Table: maximum gap near the Fermi level and change in volume per atom of point defects in crystals that contain oxygen

This entry records the maximum gap near the Fermi level and change in volume per atom of 12 point defects in crystals that contain oxygen. The values came from PBE calculations run in the unnamed plane-wave code.

| crystal | crystal structure | defect | max. gap near the Fermi level (eV) | change in volume (%) |
|---|---|---|---|---|
| WMoO6 | P4mm | 8.33% H | 0.4 | −0.5 |
| Mg2Zn3O5 | R-3m | Ag-doped, cell of 40 atoms | 0.6 | 1.9 |
| Si3GeO8 | Immm | Fe-doped, cell of 36 atoms | 0.6 | 1.0 |
| WSiO4 | I-4m2 | Sb-doped, cell of 24 atoms | 0.9 | 15.7 |
| SiGeO4 | P2_1/c | 16.7% Sb | 1.6 | 5.8 |
| In2SiGeO7 | Cm | Hg-doped, cell of 44 atoms | 1.8 | 1.1 |
| Li2GeO3 | Cmc2_1 | F-doped, cell of 36 atoms | 2.0 | 1.4 |
| SrTiO3 | cubic perovskite | 25% Lu | 2.2 | −1.4 |
| Al3InO6 | R3 | Hg-doped, cell of 40 atoms | 2.4 | 2.9 |
| MgZnW2O8 | P2 | V-doped, cell of 48 atoms | 2.7 | −0.6 |
| LuYAl2O6 | Imm2 | Zr-doped, cell of 40 atoms | 3.9 | −0.1 |
| Y2Si2O7 | C2/m | 12.5% Ga | 4.7 | 1.8 |

At the top of the range for maximum gap near the Fermi level stood Y2Si2O7 with 12.5% Ga with 4.7 eV, and at the bottom stood WMoO6 with 8.33% H with 0.4 eV. In this table, knowing the maximum gap near the Fermi level of a crystal said little about its change in volume per atom.